The table brings together 8 point defects in crystals that contain vanadium and their density of states near the Fermi level, defect formation energy and maximum shift of a host atom, every figure the result of a calculation with r2SCAN, run in VASP.

```
crystal   crystal structure                                      defect  DOS within 0.4 eV of the Fermi level (states/eV per atom)  defect formation energy (eV)  max. shift of a host atom (Å)
ZrV2            cubic Laves          V-on-Zr antisite, cell of 24 atoms                                                        1.8                         0.567                           0.11
V3Ir                  Pm-3n          V-on-Ir antisite, cell of 32 atoms                                                        0.7                        −0.316                           0.02
TiVCN                P4/mmm           N-on-C antisite, cell of 32 atoms                                                        0.5                        −1.505                           0.11
NbVC                   P3m1            B interstitial, cell of 28 atoms                                                        0.5                        −0.712                           0.11
VMo3N4                P-3m1  Mo vacancy (site 1 of 2), cell of 31 atoms                                                        0.4                         1.766                           0.19
TaNb2VO8               Cmm2   O vacancy (site 2 of 4), cell of 23 atoms                                                        0.4                         6.761                           0.16
Ta2VC3                P-3m1          V-on-Ta antisite, cell of 24 atoms                                                        0.4                         0.260                           0.14
VTlAgF6               F-43m                Tl vacancy, cell of 35 atoms                                                        0.4                         1.514                           0.14
```

The Mo vacancy in VMo3N4 has the largest maximum shift of a host atom in the table, 0.19 Å, and the V-on-Ir antisite in V3Ir the smallest maximum shift of a host atom, 0.02 Å. A larger maximum shift of a host atom tends to go with a lower density of states near the Fermi level in this table. The comparison of the V-on-Zr antisite in ZrV2 with the V-on-Ir antisite in V3Ir goes against the trend. With 0.11 Å to 0.02 Å, the V-on-Zr antisite in ZrV2 has the larger maximum shift of a host atom, but with 1.8 states/eV per atom to 0.7 states/eV per atom, its density of states near the Fermi level is the higher of the two. Each defect carries no charge, and its energy assumes that atoms are exchanged with the pure elements.